The table below lists the mean nearest-neighbour distance, Debye temperature, Poisson's ratio and bulk modulus of 10 crystals of space group C2/m that contain oxygen, calculated with MACE-MPA-0 in MACE.

```
crystal     mean nearest-neighbour distance (Å)  elastic Debye temperature (K)  Poisson's ratio  bulk modulus (GPa)
Y2O3                                      2.251                          470.8             0.31                 144
Ba2RuSnO6                                 2.205                          392.8             0.29                 118
LiPbIO                                    2.196                          124.5             0.33                  18
NaLa3Au2O6                                2.153                          251.4             0.35                  78
ZnAg2SnO4                                 2.108                          310.9             0.35                 106
NbO2                                      1.952                          399.0             0.39                 163
Ga2In2GeO8                                1.902                          446.4             0.32                 133
AlGaCu2O4                                 1.898                          509.0             0.31                 148
NbAlO4                                    1.888                          600.0             0.31                 162
Al2Ga2SnO8                                1.859                          564.8             0.30                 153
```

- Among the entries, Y2O3 has the largest mean nearest-neighbour distance, at 2.251 Å, and Al2Ga2SnO8 has the smallest mean nearest-neighbour distance, at 1.859 Å.
- Ordering the crystals by mean nearest-neighbour distance shows that the Debye temperature mostly runs the other way. Those with a larger mean nearest-neighbour distance usually have a lower Debye temperature.
- Against this tendency, Y2O3 has a larger mean nearest-neighbour distance than ZnAg2SnO4 (2.251 Å and 2.108 Å) but a higher Debye temperature (470.8 K and 310.9 K).
- A similar mean nearest-neighbour distance does not imply a similar Debye temperature. For Ba2RuSnO6 and LiPbIO, the mean nearest-neighbour distance is 2.205 Å and 2.196 Å, respectively, while the Debye temperature is 392.8 K and 124.5 K.